### Computed formation energy and density for a set of crystals of three elements

For each of the 8 crystals of three elements below, the formation energy and density were calculated with WC, using SIESTA.

| crystal | formation energy (eV/atom) | density (g/cm³) |
|---|---|---|
| TaSbSe5 (I4mm) | 0.118 | 3.653 |
| NbWMo2 (P2/m) | −0.071 | 12.122 |
| FeRuTe4 (P2/m) | −0.168 | 8.396 |
| Ga6SbAs5 (Cm) | −0.265 | 5.265 |
| NiPd5Ge3 (Amm2) | −0.501 | 10.324 |
| HfMo3N4 (P2/m) | −1.063 | 10.500 |
| HfNb7N8 (P2/m) | −1.488 | 9.067 |
| KNbO3 (cubic perovskite) | −2.775 | 4.702 |

The highest density here belongs to NbWMo2 (12.122 g/cm³), and the lowest to TaSbSe5 (3.653 g/cm³). No clear trend links the formation energy to the density among these crystals.